Crystals of space group P6_3mc that contain sulfur and their calculated density and lattice parameter a

The table lists the density and lattice parameter a of 11 crystals of space group P6_3mc that contain sulfur. All values were calculated with r2SCAN+D3(BJ) in VASP.

<table>
<tr><th>crystal</th><th>density (g/cm³)</th><th>a (Å)</th></tr>
<tr><td>HgS</td><td>7.50</td><td>4.1771</td></tr>
<tr><td>PtS2</td><td>7.49</td><td>3.5370</td></tr>
<tr><td>MoTeS</td><td>6.69</td><td>3.3463</td></tr>
<tr><td>PbS2</td><td>6.20</td><td>3.8212</td></tr>
<tr><td>SnTeS</td><td>5.86</td><td>3.7446</td></tr>
<tr><td>ZrSeS</td><td>4.59</td><td>3.7279</td></tr>
<tr><td>ZnIn2S4</td><td>4.43</td><td>3.8726</td></tr>
<tr><td>GaS</td><td>3.94</td><td>3.5775</td></tr>
<tr><td>MgIn2S4</td><td>3.89</td><td>3.9698</td></tr>
<tr><td>ZrS2</td><td>3.74</td><td>3.6721</td></tr>
<tr><td>TiS2</td><td>3.20</td><td>3.4043</td></tr>
</table>

The lattice parameter a ranges from 3.3463 Å for MoTeS to 4.1771 Å for HgS. No clear link between the lattice parameter a and the density appears in this table.